## Results for elemental crystals: volume per atom and density

For 6 elemental crystals, the volume per atom and density were calculated with TPSS, using VASP, and are summarised in the table.

| crystal | volume per atom (Å³) | density (g/cm³) |
|---|---|---|
| Be (fcc) | 7.87 | 1.90 |
| B (Pmmn) | 8.91 | 2.02 |
| Cu (fcc) | 11.54 | 9.14 |
| Ru (hcp) | 13.62 | 12.32 |
| Au (hcp) | 17.47 | 18.72 |
| Nb (bcc) | 17.99 | 8.58 |

A general tendency is seen: as the volume per atom becomes larger, the density mostly becomes higher too. The tendency does not hold for Nb compared with Ru. With volume per atom values of 17.99 Å³ and 13.62 Å³, their densities are 8.58 g/cm³ and 12.32 g/cm³, so the density of Nb is lower.

The density follows from the mean atomic mass over the volume per atom. If these are given in u and Å³, a factor of 1.6605 converts the quotient to g/cm³. At the ends of the range of the volume per atom stand Nb (17.99 Å³) and Be (7.87 Å³).